For each of 14 crystals that contain bromine, the workflow calculated the Young's modulus, minimum optical phonon frequency and bulk modulus with PBE+D3(BJ), using GPAW 26.7.0. The results are collected in the following table.

```
crystal	structure	Young's modulus (GPa)	min. optical phonon at Γ (cm⁻¹)	bulk modulus (GPa)
CdHgI2Br2	P-4m2	13.3	13.15	14.36
In2PBr	Pmn2_1	24.8	21.74	18.22
TiPbBr6	R3	16.1	26.70	12.87
NbBiBr8	C2/m	17.3	32.04	13.08
NbBr2Cl2	Cm	22.9	40.35	16.85
Mg2AsBr	R3m	27.9	46.92	29.77
CaCdBr4	C2/m	22.0	48.85	17.36
In2BrClO2	Pmm2	51.2	51.05	32.96
Mg2PBr	R3m	30.3	55.44	32.04
ZnGeBr6	R3	23.0	59.34	16.68
MgZnBr4	C2/m	29.0	70.86	21.56
ZrAsBr	P3m1	52.4	95.27	31.63
TiPBr	P3m1	64.4	118.42	37.25
MoAsBr	R3m	94.4	144.52	56.86
```

Comparing the columns shows that a higher Young's modulus mostly accompanies a higher bulk modulus, even if the pattern has exceptions. Not every pair fits the tendency. The bulk modulus of CaCdBr4 (17.36 GPa) is higher than that of ZnGeBr6 (16.68 GPa), but the Young's modulus of CaCdBr4, 22.0 GPa, is lower than the 23.0 GPa found for ZnGeBr6.

For the 3 entries that contain arsenic, the bulk modulus averages 39.42 GPa, compared with 21.20 GPa for all other entries. Of the crystals in the table, MoAsBr has the highest bulk modulus, at 56.86 GPa, and TiPbBr6 the lowest bulk modulus, at 12.87 GPa.